## Crystals of space group I4_1/amd that contain oxygen: computed band gaps

The band gaps of 12 crystals of space group I4_1/amd that contain oxygen, calculated at the PBE level with the unnamed code, are listed in the table. The mean atomic mass is not a calculated result but follows directly from the chemical formula.

| crystal | mean atomic mass (u) | band gap (eV) |
|---|---|---|
| Pb2O | 143.5 | 0.00 |
| Ir2O | 133.5 | 0.00 |
| La2O | 97.9 | 0.00 |
| HfO2 | 70.2 | 4.42 |
| Sr2AlO | 54.6 | 0.00 |
| BiVO4 | 54.0 | 2.70 |
| Cu2O | 47.7 | 0.15 |
| ZrO2 | 41.1 | 3.91 |
| Ca2O | 32.1 | 0.22 |
| ZrSiO4 | 30.6 | 4.61 |
| SiO2 | 20.0 | 5.82 |
| CaC4O4 | 16.9 | 3.83 |

Crystals with a higher mean atomic mass tend to show a smaller band gap. An exception is provided by HfO2 and Ca2O: HfO2 has the higher mean atomic mass (70.2 u against 32.1 u), yet its band gap is larger (4.42 eV against 0.22 eV). A close match in mean atomic mass between Sr2AlO (54.6 u) and BiVO4 (54.0 u) is not reflected in the band gap, which amounts to 0.00 eV and 2.70 eV, respectively.